**The gap between filled and empty levels and defect formation energy of point defects in crystals that contain germanium**

The table below lists the gap between filled and empty levels and defect formation energy of 6 point defects in crystals that contain germanium, all of which I calculated with PBE in VASP 6.6.1.

```
crystal	crystal structure	defect	gap between filled and empty levels (eV)	defect formation energy (eV)
Ge4SnTe4S	Cm	Ge vacancy (next to 3 Te), cell of 29 atoms	0.00	0.40
SiGe15	Pm	Ge vacancy (site 14 of 15), cell of 31 atoms	0.00	2.11
Zn2GeSnO6	R3	O interstitial, cell of 41 atoms	0.91	2.43
Si3Ge2C5	P3m1	C-on-Ge antisite (site 1 of 2), cell of 40 atoms	1.62	2.48
Ge2N2O	Cmc2_1	N vacancy, cell of 29 atoms	0.18	2.64
SiGeN2O	Cm	Si interstitial, cell of 31 atoms	1.31	3.34
```

At the top of the range for defect formation energy is the Si interstitial in SiGeN2O with 3.34 eV, and at the bottom is the Ge vacancy in Ge4SnTe4S with 0.40 eV. When I compared the gap between filled and empty levels with the defect formation energy, a larger gap between filled and empty levels was most of the time linked to a higher defect formation energy. For the O interstitial in Zn2GeSnO6 and the N vacancy in Ge2N2O, the relation is reversed. The gap between filled and empty levels of the O interstitial in Zn2GeSnO6 is larger (0.91 eV against 0.18 eV), but its defect formation energy is lower (2.43 eV against 2.64 eV). If I only take the 3 crystals that contain oxygen, the mean defect formation energy is 2.80 eV. The other crystals give a mean of 1.66 eV. Here the defects carry no charge, and their energies assume that atoms are exchanged with the pure elements.